This table holds calculated values, not measured ones: the lattice parameter a, density and formation energy of 12 crystals of space group P3m1 that contain nitrogen, obtained with optB86b-vdW in VASP 6.6.1.

| crystal | a (Å) | density (g/cm³) | formation energy (eV/atom) |
|---|---|---|---|
| TaWMoN3 | 2.89 | 13.4 | -0.7148 |
| NbMo2CN2 | 2.91 | 8.6 | -0.6680 |
| Ti3Mo3C2N4 | 2.91 | 7.1 | -0.9336 |
| NbW2CN2 | 2.92 | 13.1 | -0.5891 |
| Ta2NbCN2 | 2.98 | 12.4 | -1.0347 |
| Hf3Mo3C2N4 | 3.00 | 11.2 | -0.8192 |
| Zr3Mo3C2N4 | 3.02 | 7.8 | -0.7914 |
| AlWCN | 3.11 | 8.3 | -0.3268 |
| TaAlCN | 3.23 | 7.7 | -0.5860 |
| TiAlCN | 3.47 | 3.8 | -0.8962 |
| Al2PN | 3.47 | 2.7 | -0.7878 |
| GaIn2AsN2 | 3.69 | 6.2 | -0.0704 |

The largest lattice parameter a in the table belongs to GaIn2AsN2, at 3.69 Å, and the smallest to TaWMoN3, at 2.89 Å. As a tendency, the density falls as the lattice parameter a rises in this table.

Compare Hf3Mo3C2N4 with Ti3Mo3C2N4. Although Hf3Mo3C2N4 has the larger lattice parameter a, 3.00 Å against 2.91 Å, its density of 11.2 g/cm³ is higher than that of Ti3Mo3C2N4, 7.1 g/cm³. In lattice parameter a, TaWMoN3 and NbMo2CN2 are nearly twins (2.89 Å and 2.91 Å). In density they are not, with 13.4 g/cm³ for TaWMoN3 and 8.6 g/cm³ for NbMo2CN2.